For this sheet I ran PET-OMat-S calculations in UPET 0.3.1 on 16 crystals of space group Cmmm. The table gives the resulting mean nearest-neighbour distances. I did not calculate the mean atomic mass. It is fixed by the chemical formula alone.

\begin{tabular}{lrr}
\hline
crystal & mean nearest-neighbour distance (Å) & mean atomic mass (u) \\
\hline
ZrTa & 2.950 & 136.09 \\
CoIr3 & 2.683 & 158.90 \\
Y2Sc5InN8 & 2.290 & 39.34 \\
YMg2B6 & 2.045 & 22.49 \\
Zn2CdCo6Si3 & 2.405 & 56.75 \\
Fe5Co & 2.456 & 56.36 \\
MnGeO4 & 1.905 & 31.93 \\
BaHfInSi2 & 2.783 & 97.36 \\
Mn3Co2IrGe6 & 2.481 & 75.89 \\
TiTa & 2.827 & 114.41 \\
YGa3Ni & 2.539 & 71.35 \\
TiNbGe2 & 2.632 & 71.51 \\
HfGe3O8 & 1.934 & 43.70 \\
SrCu2O3 & 2.028 & 43.78 \\
VMo3 & 2.657 & 84.70 \\
HfTiN & 2.143 & 80.12 \\
\hline
\end{tabular}

I find the largest mean nearest-neighbour distance for ZrTa (2.950 Å) and the smallest for MnGeO4 (1.905 Å). Crystals with a higher mean atomic mass mostly have a larger mean nearest-neighbour distance as well. The tendency does not hold for HfTiN and Fe5Co: although the mean atomic mass of HfTiN (80.12 u) is higher than that of Fe5Co (56.36 u), the mean nearest-neighbour distance of HfTiN (2.143 Å) is smaller than that of Fe5Co (2.456 Å). Calculations of this kind do not show whether all of these crystals can be made, and some exist only on paper.